# Density, formation energy and volume per atom of crystals that contain zinc

For 11 crystals that contain zinc, the table gives density, formation energy and volume per atom as calculated with SG4 in VASP 6.6.1.

```
crystal        structure  density (g/cm³)  formation energy (eV/atom)  volume per atom (Å³)
ZnHg3Te4           P-43m            7.459                       -0.17                  32.8
ZnCu2GeTe4          Ama2            6.075                       -0.11                  26.5
ZnTe           rock salt            7.149                       -0.16                  22.4
ZnCu2GeSe4           I-4            5.644                       -0.32                  21.4
ZnSnTe2             R-3m            6.991                       -0.23                  26.1
SrZn2N2            P-3m1            6.181                       -0.30                  13.2
ZnCdCu4Ge2Te8         C2            6.093                       -0.10                  27.2
Sc2ZnGa           P4/mmm            5.153                       -0.54                  18.1
SrZn2As2           P-3m1            5.605                       -0.62                  21.8
ZnSnTe2            P-3m1            6.953                       -0.22                  26.2
Cu2ZnSnSe4           I-4            5.750                       -0.35                  22.6
```

At the top of the range, ZnCdCu4Ge2Te8 reaches a formation energy of -0.10 eV/atom. At the bottom stands SrZn2As2 with -0.62 eV/atom. On the whole, the crystals with a larger volume per atom are also those with a higher formation energy, with some exceptions. Compare SrZn2As2 with SrZn2N2: SrZn2As2 has the larger volume per atom, 21.8 Å³ against 13.2 Å³, and still its formation energy (-0.62 eV/atom) is lower than that of SrZn2N2 (-0.30 eV/atom). Likewise, ZnHg3Te4 has a larger volume per atom than ZnCu2GeTe4 (32.8 Å³ vs. 26.5 Å³), and still the formation energy of ZnHg3Te4, -0.17 eV/atom, is lower than that of ZnCu2GeTe4, -0.11 eV/atom. The 6 crystals that contain tellurium have a mean formation energy of -0.17 eV/atom, the others one of -0.43 eV/atom. For ZnCu2GeSe4 and SrZn2As2, similar values of volume per atom, 21.4 Å³ and 21.8 Å³, come with distinct values of formation energy, -0.32 eV/atom and -0.62 eV/atom.